The minimum direct gap and volume per atom shown here were obtained from RPBE calculations in VASP 6.6.1 for 7 crystals that contain tellurium. The column with the mean atomic mass was added from the formulas and was not an output of the calculations.

```
crystal   structure  mean atomic mass (u)  minimum direct gap (eV)  volume per atom (Å³)
BaPbTeSe        R3m                 137.8                     1.69                  38.3
Pb2TeSe        P3m1                 155.2                     1.38                  43.1
PbTe      rock salt                 167.4                     0.96                  36.6
GeTe      rock salt                 100.1                     0.45                  28.0
Cu2Te          C2/c                  84.9                     0.36                  26.1
Cd2TeSe        P3m1                 107.8                     0.25                  34.6
SnTe      rock salt                 123.2                     0.17                  33.9
```

BaPbTeSe came out with the largest minimum direct gap, 1.69 eV, and SnTe with the smallest minimum direct gap, 0.17 eV. Crystals with a larger minimum direct gap tended to have a larger volume per atom as well. This did not hold for GeTe and Cd2TeSe. The minimum direct gap of GeTe was larger, 0.45 eV against 0.25 eV, yet its volume per atom was smaller, 28.0 Å³ against 34.6 Å³. Another exception was Cu2Te compared with SnTe. With 0.36 eV, Cu2Te had the larger minimum direct gap (against 0.17 eV for SnTe), yet we obtained a smaller volume per atom for Cu2Te, 26.1 Å³ against 33.9 Å³. The mean minimum direct gap was 1.34 eV for the 3 crystals that contain lead and 0.31 eV for the remaining ones. Along the series GeTe 0.45 eV, SnTe 0.17 eV, PbTe 0.96 eV, in which one element moved down its group, the minimum direct gap did not follow a single direction.